Calculated mean nearest-neighbour distance and surface energy of films that contain sulfur

Given below are mean nearest-neighbour distance and surface energy of 15 films that contain sulfur, as calculated with SevenNet-0 using SevenNet 0.13.0.

| crystal | crystal structure | film | mean nearest-neighbour distance (Å) | surface energy (J/m²) |
|---|---|---|---|---|
| Zn2BeSe2S(11-20) | P3m1 | 3.8 Å | 2.212 | 0.16 |
| Sn2SeS(100) | Pmn2_1 | 8.2 Å | 2.633 | 0.20 |
| GaMo4S8(001) | F-43m | 4.8 Å | 2.365 | 0.31 |
| Sr2SO(11-20) | R-3m | 5.9 Å | 2.590 | 0.77 |
| YTlS2(11-20) | R-3m | 4.0 Å | 2.723 | 0.43 |
| AgGaS2(110) | I-42d | 6.0 Å | 2.310 | 0.35 |
| BaPbS2(11-20) | R-3m | 6.5 Å | 2.935 | 0.56 |
| MgCdTeS(11-20) | R3m | 8.6 Å | 2.528 | 0.27 |
| NbVS4(100) | Cmmm | 16.4 Å | 2.328 | 0.13 |
| TaCuS3(001) | Pnma | 5.8 Å | 2.290 | 0.15 |
| Zn2SeS(10-10) | P6_3mc | 3.4 Å | 2.304 | 0.25 |
| CeS(110) | rock salt | 16.1 Å | 2.820 | 1.02 |
| AgPS3(110) | C2/m | 22.6 Å | 2.145 | 0.02 |
| ZnHgS2(11-20) | R3m | 7.9 Å | 2.369 | 0.21 |
| Zn5Se2S3(11-20) | R3m | 7.7 Å | 2.328 | 0.37 |

Of all entries, CeS(110) has the highest surface energy (1.02 J/m²) and AgPS3(110) the lowest (0.02 J/m²). A tendency is seen: as the surface energy rises, the mean nearest-neighbour distance mostly rises with it. Against this trend, the mean nearest-neighbour distance of Zn5Se2S3(11-20) (2.328 Å) is smaller than that of Sn2SeS(100) (2.633 Å), even though the surface energy of Zn5Se2S3(11-20) (0.37 J/m²) is higher than that of Sn2SeS(100) (0.20 J/m²).